# Table of net spin moment per atom and band gap on the k-point mesh for crystals of three elements

For 9 crystals of three elements, net spin moment per atom and band gap on the k-point mesh were calculated with r2SCAN in VASP and are given in the table. The crystal structures had been relaxed with PBE+U beforehand. A gap below 0.1 eV counts as zero. Mean atomic masses were taken from the formulas and were not a result of the calculations.

```
crystal    structure  mean atomic mass (u)  net moment per atom (μB)  gap on the k-point mesh (eV)
Ca4Cr3O10     I4/mmm                 28.02                      0.35                           0.0
Ni5AgF12        Cmmm                 34.96                      0.12                           0.0
MnTe2O6       P2_1/c                 45.13                      0.33                           2.0
LiNi3F7         C2/c                 28.73                      0.00                           1.1
Cr3FeO6       Cmc2_1                 30.78                      0.20                           0.9
Na2V9O19        C2/m                 26.95                      0.30                           0.0
Ca2Co2O5          Cc                 30.89                      0.00                           0.6
Mn4Sb2O9        Pbam                 40.48                      1.07                           0.0
MnTl2O4       spinel                 75.38                      0.00                           0.0
```

No clear relation between band gap on the k-point mesh and net spin moment per atom was found in this table. Crystals that contain manganese, 3 in all, averaged 0.47 μB in net spin moment per atom, against 0.16 μB for the remaining ones.